The table lists the band gaps of 11 crystals of space group R3m that contain sulfur, calculated with PBE in Elk. These calculations use structures that had already been relaxed with PBEsol. Note on the mass column: these values follow from the formulas and are not calculated results.

| crystal | mean atomic mass (u) | band gap (eV) |
|---|---|---|
| Hg2SeS | 128 | 0.0 |
| CdHgSeS | 106 | 0.0 |
| Cd2SeS | 84 | 0.7 |
| GeSnSeS | 76 | 0.2 |
| Zn2TeS | 73 | 0.4 |
| Zn3CdSeS3 | 60 | 1.5 |
| Zn2SeS | 60 | 1.5 |
| GeS | 52 | 0.3 |
| Ga2CS | 46 | 0.9 |
| Mg2SeS | 40 | 2.7 |
| Na2Li2SeS | 28 | 2.7 |

On the whole, the band gap and the mean atomic mass move in opposite directions: where the band gap is larger, the mean atomic mass is mostly lower. Not every pair follows the tendency. Cd2SeS has the larger band gap (0.7 eV, compared with 0.3 eV for GeS), yet its mean atomic mass is higher (84 u, compared with 52 u). Consider Zn2SeS 1.5 eV, Cd2SeS 0.7 eV, Hg2SeS 0.0 eV. Replacing one element with the next one down its group lowers the band gap at every step. The calculations say nothing about whether all of these crystals can be made. Some of them have so far only been described on paper.